Mean nearest-neighbour distance, work function, surface energy and density of states near the Fermi level across a set of films with (0001) faces

For 11 films with (0001) faces, the table gives the mean nearest-neighbour distance, work function, surface energy and density of states near the Fermi level obtained from PBE calculations in VASP.

\begin{tabular}{lrrrrrr}
\hline
crystal & crystal structure & film & mean nearest-neighbour distance (Å) & work function (eV) & surface energy (J/m²) & DOS within 0.2 eV of the Fermi level (states/eV per atom) \\
\hline
Ni(0001) & hcp & 14.3 Å & 2.47 & 5.06 & 1.84 & 2.08 \\
Pd(0001) & hcp & 13.9 Å & 2.77 & 5.29 & 1.25 & 2.40 \\
ZnIr2Si2(0001) & P-3m1 & 16.5 Å & 2.43 & 5.08 & 1.32 & 0.35 \\
Al3Ni2(0001) & P-3m1 & 14.7 Å & 2.44 & 4.33 & 1.70 & 0.27 \\
Pb(0001) & hcp & 11.9 Å & 3.45 & 3.75 & 0.23 & 0.55 \\
Mg3Cd(0001) & P6\_3/mmc & 7.7 Å & 3.14 & 3.85 & 0.58 & 0.56 \\
Ag(0001) & R-3m & 14.6 Å & 2.91 & 4.41 & 0.75 & 0.30 \\
Zr3N2(0001) & R-3c & 10.5 Å & 2.18 & 4.41 & 2.36 & 0.75 \\
Fe2Ni(0001) & P-3m1 & 12.3 Å & 2.41 & 4.00 & 2.18 & 1.21 \\
Hf(0001) & hcp & 17.7 Å & 3.05 & 4.34 & 1.72 & 1.06 \\
NiRe3(0001) & P6\_3/mmc & 4.4 Å & 2.54 & 5.12 & 2.75 & 1.39 \\
\hline
\end{tabular}

Of all entries, NiRe3(0001) shows the highest surface energy and Pb(0001) the lowest, with 2.75 J/m² and 0.23 J/m² respectively. Taken over the whole table, a lower surface energy is mostly found together with a larger mean nearest-neighbour distance. Compare NiRe3(0001) and ZnIr2Si2(0001). Although the mean nearest-neighbour distance of NiRe3(0001) is larger (2.54 Å against 2.43 Å), its surface energy (2.75 J/m²) is higher than the 1.32 J/m² of ZnIr2Si2(0001). Likewise, Hf(0001) has a larger mean nearest-neighbour distance than Pd(0001) (3.05 Å and 2.77 Å, respectively), but the surface energy of Hf(0001) is higher, at 1.72 J/m² against 1.25 J/m². Averaged over the 4 crystals that contain nickel, the surface energy comes to 2.12 J/m². For the others the mean is 1.17 J/m².